Volume per atom, bulk modulus and Young's modulus of crystals of three elements

Calculated volume per atom, bulk modulus and Young's modulus for 11 crystals of three elements follow. Method: PBE, program: VASP.

| crystal | volume per atom (Å³) | bulk modulus (GPa) | Young's modulus (GPa) |
|---|---|---|---|
| LuSc2N3 (Immm) | 12.2 | 187.6 | 351 |
| TaNbRu2 (P4/mmm) | 16.1 | 235.3 | 224 |
| NiIrSi2 (Pmc2_1) | 13.4 | 185.4 | 202 |
| GaIn3O6 (R-3) | 13.0 | 122.8 | 155 |
| Co3RuSi8 (Cmmm) | 13.4 | 176.4 | 132 |
| Mg3ZnN (Pm-3m) | 15.8 | 71.2 | 118 |
| Hf3SnO8 (P-43m) | 11.2 | 221.1 | 114 |
| Al4SbAs3 (Amm2) | 25.2 | 61.4 | 91 |
| LaSb2As3 (P-6m2) | 26.9 | 59.6 | 76 |
| GePb3Se4 (Pm-3m) | 28.5 | 48.7 | 72 |
| Pb5Te4S (I4/mmm) | 33.9 | 39.3 | 59 |

As a rule, the Young's modulus is higher in crystals whose bulk modulus is higher. An exception: Hf3SnO8 has a higher bulk modulus than GaIn3O6 (221.1 GPa, 122.8 GPa), while its Young's modulus of 114 GPa is lower than the 155 GPa of GaIn3O6. The bulk modulus of LuSc2N3 and NiIrSi2 is almost equal, 187.6 GPa and 185.4 GPa. Their Young's modulus differs clearly: 351 GPa against 202 GPa.